# Formation energy and maximum atomic spin moment of crystals of space group C2/m: calculated values

This table holds calculated formation energy and maximum atomic spin moment for 11 crystals of space group C2/m. The calculations used PBE and were run in GPAW 26.7.0. The mean atomic mass is fixed by the formula of each crystal, so it is not an output of the calculations.

| crystal | formation energy (eV/atom) | mean atomic mass (u) | max. spin moment of an atom (μB) |
|---|---|---|---|
| NaZr2CoF11 | −3.2425 | 31.6 | 2.7 |
| Sc2CoRuO6 | −2.0651 | 34.6 | 1.3 |
| Na2MnO3 | −1.6924 | 24.8 | 2.8 |
| Hf4CoCu | −0.1866 | 139.4 | 0.8 |
| Fe3CoNi2 | −0.0309 | 57.3 | 2.6 |
| FeCo2Ni | 0.0003 | 58.1 | 2.6 |
| Co2Ir | 0.0491 | 103.4 | 1.7 |
| MnFeNi2 | 0.0768 | 57.0 | 2.1 |
| Mn2Fe3 | 0.0857 | 55.5 | 2.1 |
| CoRu | 0.1233 | 80.0 | 1.0 |
| TiWSn6 | 0.3522 | 118.0 | 0.4 |

Where the mean atomic mass is higher, the maximum atomic spin moment is mostly smaller. The tendency does not hold for FeCo2Ni and Sc2CoRuO6. With 58.1 u against 34.6 u, FeCo2Ni has the higher mean atomic mass, but its maximum atomic spin moment, 2.6 μB, is larger than that of Sc2CoRuO6, 1.3 μB.